For 12 films with (100) faces we calculated the density of states near the Fermi level and work function with SCAN, running GPAW, and the results are summarised below. The geometries used here come from an earlier relaxation with PBE.

\begin{tabular}{lrrrr}
\hline
crystal & crystal structure & film & DOS within 0.2 eV of the Fermi level (states/eV per atom) & work function (eV) \\
\hline
NaAlGe(100) & P4/nmm & 10.5 Å & 0.2 & 3.56 \\
HfTiN2(100) & P4/nmm & 7.8 Å & 0.5 & 3.58 \\
TiCu(100) & – & 8 Å, Cu at the surface & 0.9 & 3.59 \\
TaV(100) & Cmmm & 9.6 Å & 1.0 & 3.75 \\
Ti5Cu3Ag2(100) & – & 8 Å, Ag at the surface & 1.0 & 3.76 \\
TiTa2NbSi4(100) & – & 7 Å, Nb at the surface & 0.7 & 4.15 \\
ZrPtGe2(100) & Pmn2\_1 & 8.2 Å & 0.5 & 4.20 \\
TiGa3(100) & I4/mmm & 7.6 Å & 0.7 & 4.53 \\
Ta5Ge2As3(100) & – & 9 Å, Ge at the surface & 0.6 & 4.76 \\
Ta5As3P2(100) & – & 9 Å, P at the surface & 0.5 & 4.80 \\
Al2NiPt(100) & Pmn2\_1 & 8.3 Å & 0.4 & 4.90 \\
Pt5Re2Mo3(100) & – & 11 Å, Re at the surface & 0.7 & 5.49 \\
\hline
\end{tabular}

Knowing the density of states near the Fermi level of a crystal here says little about its work function.